## Outward shift of the neighbours, maximum shift of a host atom and defect formation energy for a set of point defects in crystals that contain silicon

The values of outward shift of the neighbours, maximum shift of a host atom and defect formation energy below were calculated, not measured. They cover 7 point defects in crystals that contain silicon and were obtained with PET-OMAD-S in UPET.

```
crystal,crystal structure,defect,mean outward shift of neighbours (Å),max. shift of a host atom (Å),defect formation energy (eV)
Si11C,Pm,"Si vacancy (site 8 of 11), cell of 23 atoms",0.175,0.71,2.1
CoSi2,fluorite,"Si-on-Co antisite, cell of 24 atoms",0.132,0.13,0.6
MgIr2Si,Heusler,"Mg-on-Si antisite, cell of 32 atoms",0.079,0.08,0.1
RuSi,CsCl type,"Si-on-Ru antisite, cell of 32 atoms",0.062,0.06,1.9
SiGe,Imm2,"Si-on-Ge antisite (next to 3 Ge and 1 Si), −1% biaxial strain in the (001) plane, cell of 32 atoms",-0.034,0.04,0.0
SiGe2Sn,Cm,"Si-on-Ge antisite (site 4 of 4), cell of 32 atoms",-0.039,0.04,0.1
Si3Ge7,R3m,"Ge vacancy (site 6 of 7), cell of 29 atoms",-0.434,0.46,2.4
```

On the whole, the maximum shift of a host atom follows the defect formation energy upward. One exception involves the Si-on-Ru antisite in RuSi and the Si-on-Co antisite in CoSi2. Of the two, the Si-on-Ru antisite in RuSi has the higher defect formation energy, 1.9 eV to 0.6 eV. Its maximum shift of a host atom, at 0.06 Å, is smaller than the 0.13 Å of the Si-on-Co antisite in CoSi2.

The defects are neutral. Their energies are for atoms exchanged with the pure elements.